The table below lists the lattice parameter c, minimum direct gap and electronic permittivity of 11 crystals of space group C222 that contain oxygen, all calculated with PBEsol in VASP.

```
crystal    c (Å)  minimum direct gap (eV)  electronic relative permittivity
ZrHf2O6    6.751                    4.671                               2.7
Hf2CO6     6.056                    4.591                               2.9
TiSi2O6    5.825                    4.262                               2.8
TiGe2O6    6.045                    4.166                               3.0
Zr3HfO8    5.648                    4.017                               4.4
Hf3TiO8    5.547                    3.048                               4.7
ZrHf2TiO8  5.561                    3.001                               4.8
TiC2O6     5.371                    2.865                               3.9
HfSn3O8    5.639                    2.485                               4.1
Ti3GeO8    5.292                    2.415                               6.0
ZrTi3O8    5.414                    2.238                               6.1
```

The minimum direct gap tends to follow the lattice parameter c, being larger for most crystals whose lattice parameter c is larger. HfSn3O8 and Hf3TiO8 go against this tendency: with a lattice parameter c of 5.639 Å, HfSn3O8 exceeds Hf3TiO8 (5.547 Å) in this respect, yet its minimum direct gap, 2.485 eV, is smaller than that of Hf3TiO8, 3.048 eV. The 7 crystals that contain titanium have a mean minimum direct gap of 3.142 eV, compared with 3.941 eV for the others. Zr3HfO8 and HfSn3O8 differ little in lattice parameter c, at 5.648 Å and 5.639 Å, but clearly in minimum direct gap, at 4.017 eV and 2.485 eV.